Crystals of space group C2/m that contain fluorine: maximum atomic spin moment and band gap on the k-point mesh

For 15 crystals of space group C2/m that contain fluorine, maximum atomic spin moment and band gap on the k-point mesh were calculated with VASP at the r2SCAN level, and the results are collected below. The crystal structures used here had been relaxed beforehand with PBE+U. Zero stands for any gap under 0.1 eV. Only the mean atomic mass does not come from the calculations, since it follows directly from the formula.

| crystal | mean atomic mass (u) | max. spin moment of an atom (μB) | gap on the k-point mesh (eV) |
|---|---|---|---|
| Li2CrO2F | 19.5 | 2.83 | 2.76 |
| Li2CrCoF7 | 23.4 | 2.90 | 1.51 |
| NaTi2VF11 | 25.2 | 2.48 | 0.35 |
| K2LiCo3F12 | 27.2 | 3.22 | 1.22 |
| K2VF5 | 28.0 | 1.84 | 1.18 |
| K2CrF5 | 28.1 | 2.85 | 3.21 |
| Ti2NiCuF11 | 28.5 | 1.78 | 0.36 |
| LiZr2MnF11 | 30.2 | 4.64 | 3.42 |
| K2Fe2O3F2 | 30.7 | 3.94 | 2.25 |
| Zr2CoCu2F14 | 33.4 | 2.82 | 0.00 |
| Zr2CdFe2F14 | 35.4 | 3.71 | 1.19 |
| NiSnOF5 | 36.0 | 1.90 | 0.86 |
| Rb2V3AgF12 | 36.6 | 1.85 | 0.81 |
| Cs2TiCo3F12 | 39.9 | 2.75 | 0.86 |
| NaHf2FeF11 | 43.0 | 3.73 | 1.26 |

As a rule, a larger maximum atomic spin moment goes along with a larger band gap on the k-point mesh in this table. The trend does not hold for Zr2CoCu2F14 and K2VF5. Although Zr2CoCu2F14 has the larger maximum atomic spin moment (2.82 μB against 1.84 μB), its band gap on the k-point mesh is smaller: 0.00 eV against 1.18 eV.

One more exception appears for Zr2CdFe2F14 and Li2CrO2F. Even though Zr2CdFe2F14 has the larger maximum atomic spin moment, 3.71 μB versus 2.83 μB for Li2CrO2F, the band gap on the k-point mesh of Zr2CdFe2F14 is smaller, with 1.19 eV versus 2.76 eV. On average, the band gap on the k-point mesh comes to 2.49 eV for the 3 crystals that contain chromium, against 1.15 eV for the rest.